This table gathers 8 point defects in crystals that contain nitrogen and gives the change in volume per atom and distance to the site's neighbours of each, as GFN1-xTB predicts them in tblite.

| crystal | crystal structure | defect | change in volume (%) | mean distance to neighbours (Å) |
|---|---|---|---|---|
| Si3N4 | P6_3/m | 12.5% C | 2.2 | 1.891 |
| B7PN6 | I-4m2 | 7.14% Ge | 8.0 | 1.979 |
| B2PN | P3m1 | 25% Ge | 2.9 | 1.980 |
| Ti2N | I4_1/amd | Zr-doped, cell of 30 atoms | −0.1 | 2.130 |
| TiN | rock salt | 6.25% Zr | −0.2 | 2.149 |
| Ti7CN6 | R-3m | 16.7% O | 1.4 | 2.170 |
| Ti4CN3 | Pm-3m | 6.25% Nb | −3.8 | 2.193 |
| Ti3CN2 | P-3m1 | 25% P | 9.8 | 2.528 |

The distance to the site's neighbours and the change in volume per atom show no clear relation in this table.